# Values of electron affinity and band gap in a set of films that contain selenium

Below are TPSS values of electron affinity and band gap for 13 films that contain selenium, all calculated with VASP 6.6.1. Lattice parameters and atomic positions were fixed at the values from a PBEsol relaxation.

| crystal | crystal structure | film | electron affinity (eV) | band gap (eV) |
|---|---|---|---|---|
| Ag2Se(100) | P2_12_12_1 | 9.0 Å | 4.15 | 1.06 |
| Cd3TeSe2(11-20) | P3m1 | 4.4 Å | 3.49 | 2.10 |
| BiSbTe2Se(010) | Cm | 4.3 Å | 3.50 | 1.31 |
| Pb2SeS(110) | P4/mmm | 12.0 Å | 3.30 | 1.04 |
| GeSe(11-20) | R3m | 15.7 Å | 4.16 | 0.60 |
| Pb3SeS2(10-10) | P-3m1 | 3.7 Å | 3.40 | 0.86 |
| Hf3Se2O4(101) | – | 9 Å, Se at the surface | 4.48 | 1.40 |
| GeSnTeSe(110) | P4mm | 8.9 Å | 3.86 | 0.51 |
| SnPbSeS(11-20) | R3m | 8.4 Å | 3.42 | 1.01 |
| Ge4SnTe4Se(11-20) | R3m | 6.3 Å | 4.24 | 0.44 |
| CdSe(110) | zinc blende | 12.9 Å | 4.34 | 1.37 |
| BaSe(001) | rock salt | 13.1 Å | 2.29 | 1.91 |
| Zn2SeS(11-20) | R3m | 5.8 Å | 3.57 | 2.25 |

Compared across the table, band gap and electron affinity follow no evident pattern. Values of electron affinity range from 2.29 eV for BaSe(001) to 4.48 eV for Hf3Se2O4(101).